Computed volume per atom and formation energy, crystals of space group P-3m1

For 9 crystals of space group P-3m1, the table gives the volume per atom and formation energy as calculated with PBE+D3(BJ) in GPAW.

```
crystal   volume per atom (Å³)  formation energy (eV/atom)
Nb2TeSe3                21.470                       -0.76
Zr3PtSe8                23.232                       -1.02
MgB2Br8                 30.286                       -0.76
CuI                     25.814                       -0.30
Ti3SnSe8                22.078                       -0.88
BaPb2Bi2                38.198                       -0.31
GaInTeSe                29.404                       -0.35
Hf3V2S10                19.587                       -1.34
TiSn2Se6                23.902                       -0.59
```

As a rule, where the formation energy is higher, the volume per atom is larger too. Compare Nb2TeSe3 with Zr3PtSe8: Nb2TeSe3 has the higher formation energy, -0.76 eV/atom against -1.02 eV/atom, while its volume per atom of 21.470 Å³ is smaller than the 23.232 Å³ of Zr3PtSe8. The table places CuI at one end of the formation energy range, with -0.30 eV/atom, and Hf3V2S10 at the other, with -1.34 eV/atom.